# Point defects in crystals that contain zinc: distance to the site's neighbours and change in volume per atom

The table lists the distance to the site's neighbours and change in volume per atom of 7 point defects in crystals that contain zinc, calculated with MACE-MPA-0 in MACE.

| crystal | crystal structure | defect | mean distance to neighbours (Å) | change in volume (%) |
|---|---|---|---|---|
| Zn4SiSnO8 | F-43m | P-doped, cell of 56 atoms | 2.2045 | 2.28 |
| Li2ZnSeO | P4/mmm | Mn-doped, cell of 40 atoms | 2.0253 | 1.80 |
| InGaZnO4 | R3m | Ge-doped, cell of 28 atoms | 1.8916 | 0.31 |
| ZnAg2GeS4 | I-4 | In-doped, cell of 32 atoms | 2.4770 | 2.05 |
| ZnCdSeS | P3m1 | Ga-doped, cell of 32 atoms | 2.4341 | -1.77 |
| MgZn5O6 | P31m | Ga-doped, cell of 36 atoms | 1.8971 | 0.35 |
| Zn4BeTe2Se3 | Imm2 | Al-doped, cell of 30 atoms | 2.5426 | -0.30 |

The change in volume per atom does not follow the distance to the site's neighbours in any clear way here. Averaged over the 4 crystals that contain oxygen, the distance to the site's neighbours is 2.0046 Å. For the rest it is 2.4846 Å. The distance to the site's neighbours is largest for Al-doped Zn4BeTe2Se3, at 2.5426 Å, and smallest for Ge-doped InGaZnO4, at 1.8916 Å.